We start from 12 crystals of space group P-6m2 that contain gold. For each of them the table gives the formation energy, density and mean nearest-neighbour distance, calculated at the PBE level with VASP 6.6.1. Whether all of these crystals can be made is not something these calculations can show, and some of them exist only on paper.

| crystal | formation energy (eV/atom) | density (g/cm³) | mean nearest-neighbour distance (Å) |
|---|---|---|---|
| Sr2AgAuP2 | -0.850 | 6.340 | 2.7942 |
| Mn6AuIr | -0.015 | 12.401 | 2.4312 |
| K2NbAuO4 | -1.488 | 5.028 | 2.1464 |
| CdAu2Ru2Ge | 0.279 | 13.120 | 2.6640 |
| AlAgAu4 | -0.138 | 14.538 | 2.7175 |
| Al6CoAu | -0.150 | 5.432 | 2.4810 |
| NaAuHg | -0.250 | 10.072 | 2.9867 |
| GaAgAu2 | -0.078 | 13.370 | 2.7816 |
| Ba2AgAuP2 | -0.817 | 6.687 | 2.8782 |
| CuAu2Sn | 0.014 | 11.700 | 2.6897 |
| InAgAu4 | -0.057 | 14.831 | 2.7793 |
| Ca2AgAuP2 | -0.824 | 5.828 | 2.7201 |

Sorting the crystals by mean nearest-neighbour distance does not bring any order into the formation energy. Consider Ca2AgAuP2 2.7201 Å, Sr2AgAuP2 2.7942 Å, Ba2AgAuP2 2.8782 Å. Only one element changes, down a group, and the mean nearest-neighbour distance goes up at every step. No crystal in the table exceeds NaAuHg in mean nearest-neighbour distance (2.9867 Å), and none falls below K2NbAuO4 (2.1464 Å).